### Computed density of states near the Fermi level and distance to the site's neighbours for point defects in crystals that contain tin

The table below lists the density of states near the Fermi level and distance to the site's neighbours of 11 point defects in crystals that contain tin, as calculated with PBEsol in VASP.

| crystal | crystal structure | defect | DOS within 0.4 eV of the Fermi level (states/eV per atom) | mean distance to neighbours (Å) |
|---|---|---|---|---|
| SnC | P3m1 | 16.7% N | 0.22 | 1.513 |
| SnO | – | 12.5% N, sheet | 0.25 | 2.198 |
| Rh6Sn5B2 | P-62m | O-doped, cell of 26 atoms | 0.45 | 2.211 |
| Si7Sn9 | Cmm2 | 14.3% B | 0.15 | 2.301 |
| Si3Ge3SnC | Pm | 8.33% As | 0.19 | 2.486 |
| SiSn | R-3m | 7.14% Al | 0.26 | 2.551 |
| Si4Ge3Sn | P3m1 | Sb-doped, cell of 32 atoms | 0.13 | 2.580 |
| Ge5Sn7 | Pmm2 | 10% As | 0.14 | 2.639 |
| TaSn3Se8 | – | In-doped, sheet, cell of 24 atoms | 0.20 | 2.767 |
| InAu2SnBi2 | R3m | 25% As | 0.39 | 2.825 |
| ScSn3 | P6_3/mmc | 16.7% Lu | 0.56 | 3.264 |

The values of density of states near the Fermi level are bounded by those of ScSn3 with 16.7% Lu and Sb-doped Si4Ge3Sn, at 0.56 states/eV per atom and 0.13 states/eV per atom respectively. For these crystals, density of states near the Fermi level and distance to the site's neighbours appear to vary independently of each other. The 3 crystals that contain germanium have a mean density of states near the Fermi level of 0.15 states/eV per atom, compared with 0.31 states/eV per atom for the others.